For 19 crystals of three elements, the formation energy, shear modulus, Debye temperature and Poisson's ratio were computed with r2SCAN in the unnamed plane-wave code, and the results appear in the table.

| crystal | structure | formation energy (eV/atom) | shear modulus (GPa) | elastic Debye temperature (K) | Poisson's ratio |
|---|---|---|---|---|---|
| Li2ZnAl | F-43m | -0.2349 | 41.94 | 500.1 | 0.168 |
| VMoGe4 | Cmme | -0.0921 | 130.32 | 533.1 | 0.181 |
| MgBe7C4 | P-43m | -0.0951 | 144.54 | 1276.9 | 0.189 |
| ScZrN2 | Pmmn | -2.1088 | 178.33 | 801.0 | 0.200 |
| GePb4Te5 | R-3m | -0.3922 | 28.79 | 198.3 | 0.230 |
| ZrVN | P4/nmm | -1.3620 | 146.45 | 656.7 | 0.239 |
| AlBiO3 | cubic perovskite | -2.1905 | 130.07 | 575.0 | 0.244 |
| VWB4 | Pmma | -0.4046 | 190.38 | 739.5 | 0.250 |
| Si9Ge2Sn | Fmm2 | 0.1528 | 46.21 | 447.6 | 0.254 |
| AlIn3N4 | R-3m | -0.1936 | 114.82 | 565.9 | 0.262 |
| Cd3PbTe4 | Pm-3m | -0.3977 | 24.28 | 194.7 | 0.291 |
| Nb6AlIr | Pm-3 | -0.3837 | 95.41 | 410.7 | 0.294 |
| TiAlW2 | P4/mmm | 0.0406 | 89.16 | 366.5 | 0.297 |
| ZnNiSn2 | P-3m1 | -0.1149 | 39.79 | 279.6 | 0.298 |
| TiAlAg2 | P4mm | -0.1465 | 47.45 | 333.6 | 0.317 |
| ZnCdO2 | R-3m | -1.3501 | 54.24 | 396.0 | 0.354 |
| Hg4SeS3 | P3m1 | -0.2287 | 14.06 | 153.2 | 0.384 |
| Li3Ag5O4 | C2/m | -0.7821 | 10.84 | 187.1 | 0.404 |
| Hg3PbS4 | P-43m | -0.2603 | 4.58 | 90.9 | 0.457 |

Crystals with a higher Debye temperature mostly had a higher shear modulus as well. The tendency did not hold for Li2ZnAl and TiAlW2. Although Li2ZnAl had the higher Debye temperature, 500.1 K against 366.5 K, its shear modulus was lower (41.94 GPa against 89.16 GPa). The expected order also failed to hold for MgBe7C4 and VWB4. It was MgBe7C4 that had the higher Debye temperature, 1276.9 K against 739.5 K, but the shear modulus of MgBe7C4 was lower, 144.54 GPa against 190.38 GPa for VWB4.